## Data for point defects in crystals that contain rhodium: calculated change in volume per atom and distance to the site's neighbours

The following data cover 8 point defects in crystals that contain rhodium. For each, the table gives the change in volume per atom and distance to the site's neighbours, calculated with r2SCAN in VASP 6.6.1.

```json
[
  {"crystal": "BaRh2As2", "crystal structure": "I4/mmm", "defect": "Sr-doped, cell of 25 atoms", "change in volume (%)": -1.18, "mean distance to neighbours (Å)": 3.689},
  {"crystal": "Rh3W", "crystal structure": "P6_3/mmc", "defect": "Mo-doped, cell of 24 atoms", "change in volume (%)": -0.06, "mean distance to neighbours (Å)": 2.712},
  {"crystal": "LaRh3B", "crystal structure": "Pm-3m", "defect": "25% O", "change in volume (%)": 0.78, "mean distance to neighbours (Å)": 2.184},
  {"crystal": "Rh2O3", "crystal structure": "R-3c", "defect": "4.17% N", "change in volume (%)": -0.19, "mean distance to neighbours (Å)": 1.993},
  {"crystal": "TaCo2Rh", "crystal structure": "P4/mmm", "defect": "25% Ni", "change in volume (%)": -1.71, "mean distance to neighbours (Å)": 2.575},
  {"crystal": "RhO2", "crystal structure": "rutile", "defect": "25% F", "change in volume (%)": 4.83, "mean distance to neighbours (Å)": 2.100},
  {"crystal": "RhRu3", "crystal structure": "P-6m2", "defect": "16.7% Au, −0.5% biaxial strain in the (0001) plane", "change in volume (%)": 3.10, "mean distance to neighbours (Å)": 2.801},
  {"crystal": "Al4RhRu3", "crystal structure": "Im-3m", "defect": "Pt-doped, cell of 32 atoms", "change in volume (%)": 0.27, "mean distance to neighbours (Å)": 2.616}
]
```

In this table the change in volume per atom and the distance to the site's neighbours show no clear relation to each other. Among these crystals the distance to the site's neighbours is largest for Sr-doped BaRh2As2 and smallest for Rh2O3 with 4.17% N, with values of 3.689 Å and 1.993 Å.